Table of band gap, effective hole mass and effective electron mass for crystals that contain selenium

Listed below are the calculated band gap, effective hole mass and effective electron mass of 12 crystals that contain selenium. The calculations were done with LDA in VASP. The crystal structures used here had been relaxed beforehand with PBEsol. The mean atomic mass is given for reference. It depends only on the formula and was not computed.

```
crystal                band gap (eV)  hole mass (mₑ)  mean atomic mass (u)  electron mass (mₑ)
Cd5Te4Se (I-4)                   0.5           0.117                 115.1                0.04
ZrHf3Se8 (I-42m)                 0.5           0.255                 104.9                0.16
Zn4TeSe3 (P-43m)                 0.9           0.184                  78.3                0.08
ZnBe3Cd2Te3Se3 (P31m)            1.2           0.303                  78.1                0.14
MgAl2Se2S2 (I4_1md)              1.7           0.465                  42.9                0.37
Zn4Te3Se (P-43m)                 0.9           0.171                  90.4                0.08
ScAgSe2 (R3m)                    0.6           0.288                  77.7                0.61
Cd6SeS5 (P31m)                   0.9           0.257                  76.1                0.10
ZnH4SeN2 (P2_1)                  2.3           0.529                  22.0                0.46
Mg2Sn2SeS3 (Pm)                  0.3           0.299                  57.6                0.30
Ba2Hf7Se16 (R-3)                 1.0           0.995                 111.5                0.97
Zn5CdTe5Se (P3m1)                0.3           0.213                  96.4                0.07
```

The largest effective hole mass in the table belongs to Ba2Hf7Se16, with 0.995 mₑ, and the smallest effective hole mass to Cd5Te4Se, with 0.117 mₑ. In most cases, a larger effective electron mass goes together with a larger effective hole mass. A comparison of ScAgSe2 with ZnBe3Cd2Te3Se3 runs against this tendency: ScAgSe2 has a larger effective electron mass (0.61 mₑ against 0.14 mₑ), and yet its effective hole mass, 0.288 mₑ, is smaller than the 0.303 mₑ of ZnBe3Cd2Te3Se3. The 5 crystals that contain tellurium have a mean effective hole mass of 0.198 mₑ, compared with 0.441 mₑ for the remaining crystals. These calculations say nothing about whether each crystal can be made. Some of them exist only on paper so far.